Calculated work function, surface energy and mean nearest-neighbour distance for films with (110) faces

This page collects calculated work function, surface energy and mean nearest-neighbour distance for 12 films with (110) faces. The calculations used LDA in CP2K 2026.2.

| crystal | crystal structure | film | work function (eV) | surface energy (J/m²) | mean nearest-neighbour distance (Å) |
|---|---|---|---|---|---|
| MgSc(110) | CsCl type | 5.0 Å | 3.6 | 1.1 | 2.9738 |
| YMg(110) | CsCl type | 8.1 Å | 3.8 | 1.1 | 3.1660 |
| MgIn(110) | P4/mmm | 6.9 Å | 4.1 | 0.7 | 3.1310 |
| SnSe(110) | rock salt | 6.3 Å | 4.3 | 0.6 | 2.8701 |
| ZrAlC2(110) | P4/mmm | 9.1 Å | 4.5 | 1.4 | 2.1457 |
| MoSiGe(110) | I4mm | 11.5 Å | 4.6 | 2.3 | 2.5444 |
| Sn(110) | I4_1/amd | 8.2 Å | 4.7 | 0.7 | 2.9248 |
| Al2NiCu(110) | P4/mmm | 4.1 Å | 4.8 | 1.6 | 2.4278 |
| ZnCo2Ge(110) | Heusler | 6.0 Å | 5.0 | 1.8 | 2.3822 |
| NiSi(110) | Pmmn | 4.4 Å | 5.1 | 1.4 | 2.3011 |
| MoB(110) | I4_1/amd | 4.4 Å | 5.3 | 3.3 | 2.0008 |
| LaB6(110) | Pm-3m | 8.8 Å | 5.3 | 3.2 | 1.8493 |

Crystals with a larger work function mostly have a smaller mean nearest-neighbour distance. Al2NiCu(110) and ZrAlC2(110) go against this tendency. Al2NiCu(110) has the larger work function (4.8 eV against 4.5 eV), but its mean nearest-neighbour distance is larger (2.4278 Å against 2.1457 Å). The mean nearest-neighbour distance ranges from 1.8493 Å for LaB6(110) to 3.1660 Å for YMg(110).